Calculated electron affinity, ionisation energy and band gap of films with (110) faces

We have now completed HSEsol calculations in the unnamed code for 6 films with (110) faces, and the table below gives the resulting electron affinity, ionisation energy and band gap for each of them. We took the crystal structures as relaxed earlier with r2SCAN.

| crystal | crystal structure | film | electron affinity (eV) | ionisation energy (eV) | band gap (eV) |
|---|---|---|---|---|---|
| LaNiBi(110) | half-Heusler | 9.4 Å | 2.8 | 3.50 | 0.67 |
| CdGeAs2(110) | I-42d | 12.6 Å | 4.2 | 5.41 | 1.18 |
| InAgSe2(110) | I-42d | 6.6 Å | 4.1 | 6.30 | 2.21 |
| ThCl4(110) | I4_1/amd | 11.9 Å | 3.8 | 9.13 | 5.30 |
| ThSiO4(110) | I4_1/amd | 12.6 Å | 2.3 | 8.13 | 5.83 |
| K2SiF6(110) | Fm-3m | 11.4 Å | 1.0 | 9.95 | 8.97 |

The table suggests that a larger band gap goes, more often than not, with a higher ionisation energy. This tendency does not hold everywhere. ThSiO4(110) has a larger band gap than ThCl4(110) (5.83 eV against 5.30 eV), yet its ionisation energy of 8.13 eV is lower than the 9.13 eV of ThCl4(110). Of all the entries, K2SiF6(110) shows the highest ionisation energy, namely 9.95 eV, and LaNiBi(110) the lowest, namely 3.50 eV.